Table: gap between filled and empty levels, maximum shift of a host atom and defect formation energy of point defects in crystals that contain oxygen

This table gives calculated values of the gap between filled and empty levels, maximum shift of a host atom and defect formation energy for 13 point defects in crystals that contain oxygen. All calculations were carried out with PBE in VASP 6.6.1.

| crystal | crystal structure | defect | gap between filled and empty levels (eV) | max. shift of a host atom (Å) | defect formation energy (eV) |
|---|---|---|---|---|---|
| LaYO3 | Cm | O vacancy (site 1 of 3), +4.5% biaxial strain in the (10-10) plane, cell of 29 atoms | 1.143 | 0.13 | 6.3 |
| Mg2Zn5O7 | R3m | Zn vacancy (site 3 of 5), cell of 41 atoms | 0.000 | 0.26 | 5.3 |
| ZrHfO4 | P2_1 | Hf interstitial, cell of 25 atoms | 0.349 | 0.28 | 5.0 |
| Na5ReO6 | C2/m | O vacancy (site 2 of 2), cell of 35 atoms | 0.000 | 0.35 | 4.4 |
| TiMnO3 | R-3 | Mn-on-Ti antisite, cell of 40 atoms | 0.823 | 0.05 | 4.1 |
| AlGaCu2O4 | P-3m1 | Cu-on-Ga antisite, cell of 32 atoms | 0.000 | 0.03 | 3.3 |
| Zn4CdO5 | Cm | O vacancy (site 3 of 5), cell of 29 atoms | 1.472 | 0.36 | 2.6 |
| ScGaCu2O4 | P-3m1 | Ga interstitial, cell of 33 atoms | 0.000 | 1.69 | 2.5 |
| ZrHf2TiO8 | P-42m | Ti-on-Hf antisite, cell of 24 atoms | 2.690 | 0.18 | 2.0 |
| ZrO2 | fluorite | Li interstitial, cell of 25 atoms | 0.000 | 0.08 | 1.8 |
| MgH4Cl2O2 | C2/m | Li interstitial, cell of 37 atoms | 0.000 | 1.17 | 1.2 |
| MnSnO3 | R-3 | Mn-on-Sn antisite, cell of 40 atoms | 0.325 | 0.21 | -0.3 |
| MgZn5O6 | P31m | Mg-on-Zn antisite (site 2 of 2), cell of 36 atoms | 1.223 | 0.03 | -2.5 |

Of the crystals in the table, the O vacancy in LaYO3 has the highest defect formation energy (6.3 eV) and the Mg-on-Zn antisite in MgZn5O6 the lowest defect formation energy (-2.5 eV). Knowing the defect formation energy of a crystal in this table tells us little about its maximum shift of a host atom. The defect energies are for neutral defects, with atoms exchanged with the pure elements.